For 17 antimony-doped crystals, the substitution energy and distance to the site's neighbours were calculated with PBEsol in VASP and are given in the table.

| crystal | crystal structure | defect | substitution energy (eV) | mean distance to neighbours (Å) |
|---|---|---|---|---|
| Y3Si2I | P-3m1 | Sb-doped, cell of 24 atoms | -1.04 | 2.974 |
| VRuCN | P3m1 | Sb-doped, cell of 32 atoms | 7.31 | 2.163 |
| MgRh2O4 | spinel | Sb-doped, cell of 28 atoms | 5.02 | 2.152 |
| Se | P3_121 | Sb-doped, cell of 27 atoms | -0.01 | 2.657 |
| SiGe5N8 | Pm | Sb-doped, cell of 28 atoms | 3.67 | 2.048 |
| CdZnS2 | P3m1 | Sb-doped, cell of 32 atoms | 3.08 | 2.691 |
| V3Si | Pm-3n | Sb-doped, cell of 32 atoms | 1.12 | 2.709 |
| SiSn | P3m1 | Sb-doped, cell of 24 atoms | 0.66 | 2.691 |
| MgZnO2 | P4/mmm | Sb-doped, cell of 32 atoms | 6.79 | 2.278 |
| Cr2CdS4 | spinel | Sb-doped, cell of 28 atoms | 2.08 | 2.577 |
| MgZnCd2O4 | P3m1 | Sb-doped, cell of 32 atoms | 3.54 | 2.137 |
| KMgAs | P6_3mc | Sb-doped, cell of 24 atoms | 0.98 | 2.762 |
| CoNi3Si8 | Pmmm | Sb-doped, cell of 24 atoms | 2.01 | 2.450 |
| LiFeP | P4/nmm | Sb-doped, cell of 24 atoms | 1.75 | 2.465 |
| ZrRuP | P-62m | Sb-doped, cell of 27 atoms | 2.27 | 2.772 |
| CsBi2 | cubic Laves | Sb-doped, cell of 24 atoms | 0.10 | 3.365 |
| BaSrHfTiO6 | I-4 | Sb-doped, cell of 40 atoms | 6.11 | 1.984 |

The substitution energy mostly decreases as the distance to the site's neighbours increases. An exception is Sb-doped ZrRuP: its distance to the site's neighbours is larger than that of Sb-doped Se (2.772 Å against 2.657 Å), yet its substitution energy is higher (2.27 eV against -0.01 eV). Crystals that contain oxygen, 4 in number, have a mean distance to the site's neighbours of 2.138 Å. For the others the mean is 2.640 Å. Sb-doped VRuCN and Sb-doped MgZnCd2O4 have nearly the same distance to the site's neighbours (2.163 Å and 2.137 Å), but their substitution energy differs clearly (7.31 eV and 3.54 eV). Sb-doped CsBi2 has the largest distance to the site's neighbours of the table, 3.365 Å, and Sb-doped BaSrHfTiO6 the smallest, 1.984 Å.